## Calculated net spin moment per atom and mean nearest-neighbour distance across crystals that contain iron

Here we have 8 crystals that contain iron. Their net spin moment per atom and mean nearest-neighbour distance were computed with PBEsol, using VASP 6.6.1. The formula alone gives the mean atomic mass, so that column does not depend on the calculations.

| crystal | structure | mean atomic mass (u) | net moment per atom (μB) | mean nearest-neighbour distance (Å) |
|---|---|---|---|---|
| Fe3Ni4Ir2 | Fmm2 | 87.42 | 1.037 | 2.4743 |
| FeCo5NiPt | Immm | 75.54 | 1.485 | 2.4968 |
| Fe6SiGe2Sn3 | P3m1 | 72.05 | 0.668 | 2.4683 |
| FeCo7 | P-6m2 | 58.55 | 1.655 | 2.4476 |
| Na2FeSnS4 | I-42m | 43.60 | 0.000 | 2.4029 |
| TiFe3O6 | R3 | 31.14 | 1.000 | 1.9211 |
| Li2FeS3 | Cmc2_1 | 27.65 | 0.001 | 2.2153 |
| Li2FeO4 | Cmcm | 19.10 | 0.286 | 1.7531 |

There is a clear tendency in the table for a larger mean nearest-neighbour distance to come with a higher mean atomic mass. The tendency does not hold for FeCo5NiPt compared with Fe3Ni4Ir2. Although the mean nearest-neighbour distance of FeCo5NiPt is larger, at 2.4968 Å against 2.4743 Å, its mean atomic mass of 75.54 u is lower than the 87.42 u of Fe3Ni4Ir2. The largest mean nearest-neighbour distance in the table belongs to FeCo5NiPt (2.4968 Å), the smallest to Li2FeO4 (1.7531 Å). With mean nearest-neighbour distances of 2.4743 Å and 2.4476 Å, Fe3Ni4Ir2 and FeCo7 are almost alike in this respect, yet their mean atomic masses differ clearly (87.42 u and 58.55 u).